Mean nearest-neighbour distance and elastic constant C12 for crystals of three elements

The data cover 7 crystals of three elements. Their mean nearest-neighbour distance and elastic constant C12 were computed in MACE 0.3.16 at the MACE-MPA-0 level.

```
crystal            mean nearest-neighbour distance (Å)  C12 (GPa)
Mg6ZnS7 (I-4m2)                                  2.449       31.0
CaFe2Se4 (spinel)                                2.507       50.4
VMoSe2 (P-3m1)                                   2.537       55.0
Zr3Mn3Sn2 (P-6m2)                                2.905       72.4
Ta2Hg2O7 (Fd-3m)                                 2.076      111.5
CdNiO2 (R-3m)                                    2.206      113.8
Al2Co9Ge (P4/mmm)                                2.512      150.8
```

Al2Co9Ge has the highest elastic constant C12, with 150.8 GPa. Mg6ZnS7 has the lowest, with 31.0 GPa. In this table, the mean nearest-neighbour distance does not follow the elastic constant C12 in any clear way.